## Calculated densities of states near the Fermi level, crystals of two elements

We calculate densities of states near the Fermi level for 7 crystals of two elements with PBE, running VASP 6.6.1, and list the results below. The structures come from an earlier relaxation with PBEsol, a different method from the one used here. We take the mean atomic mass from the formula, not from the calculations.

\begin{tabular}{lrrr}
\hline
crystal & structure & DOS within 0.2 eV of the Fermi level (states/eV per atom) & mean atomic mass (u) \\
\hline
RuO2 & rutile & 0.56 & 44.36 \\
Ti2N & I4\_1/amd & 0.43 & 36.58 \\
CrB4 & Immm & 0.10 & 19.05 \\
FeB4 & Pnnm & 0.31 & 19.82 \\
AuSn4 & Ccce & 0.44 & 134.36 \\
CuPt7 & Fm-3m & 1.18 & 178.64 \\
SnPb3 & P6\_3/mmc & 0.50 & 185.08 \\
\hline
\end{tabular}

- The density of states near the Fermi level is highest for CuPt7 (1.18 states/eV per atom) and lowest for CrB4 (0.10 states/eV per atom).
- The table shows the mean atomic mass mostly following the density of states near the Fermi level: higher density of states near the Fermi level, higher mean atomic mass.
- RuO2 and AuSn4 do not fit the tendency. With the higher density of states near the Fermi level (0.56 states/eV per atom against 0.44 states/eV per atom), RuO2 still has the lower mean atomic mass (44.36 u against 134.36 u).